Results for crystals that contain copper: net spin moments per atom

This table contains net spin moments per atom of 9 crystals that contain copper, computed at the r2SCAN level with the unnamed code. Before these calculations, the structures were relaxed with PBE. The mean atomic mass was obtained from the formula, not from the calculations.

| crystal | structure | net moment per atom (μB) | mean atomic mass (u) |
|---|---|---|---|
| AlCuSb4O12 | P2/m | 0.0 | 42.75 |
| NiCu2Te3 | P-6m2 | 0.1 | 94.76 |
| Cu2P2O7 | C2/m | 0.2 | 27.37 |
| NiCu2Se3 | P-6m2 | 0.2 | 70.45 |
| MnCuRh2F12 | P-1 | 0.3 | 34.52 |
| Li2Mn3CuO8 | R-3m | 0.7 | 26.45 |
| Cr4AlCuS8 | F-43m | 0.9 | 39.64 |
| CoNiCuRh | Pmm2 | 1.0 | 71.02 |
| Co6Ni5Cu | P3m1 | 1.2 | 59.22 |

No consistent tendency links the net spin moment per atom to the mean atomic mass among the listed crystals. At the top of the range in net spin moment per atom stands Co6Ni5Cu with 1.2 μB. At the bottom stands AlCuSb4O12 with 0.0 μB.